This table covers 9 manganese-doped crystals that contain aluminium. Listed are change in volume per atom and distance to the site's neighbours, calculated at the PET-OMat-S level with UPET.

| crystal | crystal structure | defect | change in volume (%) | mean distance to neighbours (Å) |
|---|---|---|---|---|
| Al3Ga2InN6 | P1 | Mn-doped, cell of 36 atoms | 0.76 | 2.01 |
| Ti3VAl2C2 | P3m1 | Mn-doped, cell of 32 atoms | -1.53 | 2.00 |
| Sc5AlN6 | C2/m | Mn-doped, cell of 36 atoms | -1.60 | 2.14 |
| Al2Cu | P-3m1 | Mn-doped, cell of 27 atoms | -0.23 | 2.72 |
| AlIr | CsCl type | Mn-doped, cell of 32 atoms | -0.87 | 2.52 |
| BaAl9Fe2 | P6/mmm | Mn-doped, cell of 24 atoms | 0.78 | 2.49 |
| Al5CuWMo | P4/mmm | Mn-doped, cell of 32 atoms | -1.02 | 2.66 |
| AlTlS2 | P6_3/mmc | Mn-doped, cell of 32 atoms | -0.13 | 2.44 |
| TiAl3 | I4/mmm | Mn-doped, cell of 36 atoms | -1.21 | 2.79 |

In this table, distance to the site's neighbours and change in volume per atom show no clear relation.